The table lists 10 crystals of space group Ccce with their lattice parameter c and density. All values were calculated with r2SCAN in VASP.

```
crystal  c (Å)  density (g/cm³)
Ag4Au    5.425            10.75
Al4Pt    5.507             5.75
AuSi4    5.637             6.32
Cd4Pt    6.260             8.94
CuSn4    6.298             7.44
In4Au    6.425             8.74
PtSn4    6.451             9.29
AgSn4    6.491             7.53
PtSb4    6.497             8.88
AuSb4    6.672             8.24
```

AuSb4 has the largest lattice parameter c in the table, at 6.672 Å. Ag4Au has the smallest lattice parameter c, at 5.425 Å. Do not look for a pattern between lattice parameter c and density here. The table shows none.